# Distance to the site's neighbours and change in volume per atom across point defects in crystals that contain indium

Using Quantum ESPRESSO and PBEsol, the distance to the site's neighbours and change in volume per atom were calculated for 12 point defects in crystals that contain indium, as listed in the table below.

| crystal | crystal structure | defect | mean distance to neighbours (Å) | change in volume (%) |
|---|---|---|---|---|
| InAlN2 | Pmn2_1 | 25% O | 2.08 | 2.0 |
| GaInP2 | R3m | 6.25% Ge | 2.51 | 0.6 |
| AlInP2 | R3m | 25% Sn | 2.59 | 3.1 |
| LaIn5Rh | P4/mmm | Pb-doped, cell of 28 atoms | 3.32 | 0.7 |
| Y3InC | Pm-3m | 12.5% N | 2.42 | -0.8 |
| In2AsP | P-4m2 | 25% Pb | 2.75 | 5.8 |
| AlInCu2O4 | P-6m2 | 12.5% N | 1.96 | 1.0 |
| InCuSe2 | I-42d | Zn-doped, cell of 32 atoms | 2.46 | -1.8 |
| InN | wurtzite | 25% Cd | 2.20 | 0.8 |
| GaIn3P4 | P-43m | Si-doped, cell of 32 atoms | 2.50 | 0.5 |
| Na3In2Ag | Fd-3m | Cd-doped, cell of 24 atoms | 3.00 | 1.8 |
| Sc2InN3 | P-3m1 | O-doped, cell of 24 atoms | 2.31 | -0.1 |

Of all the crystals listed, In2AsP with 25% Pb comes out with the largest change in volume per atom (5.8 %), while Zn-doped InCuSe2 has the smallest (-1.8 %). No clear link between the change in volume per atom and the distance to the site's neighbours shows up in these results. The 4 crystals that contain phosphorus have a mean change in volume per atom of 2.5 %, the others one of 0.5 %.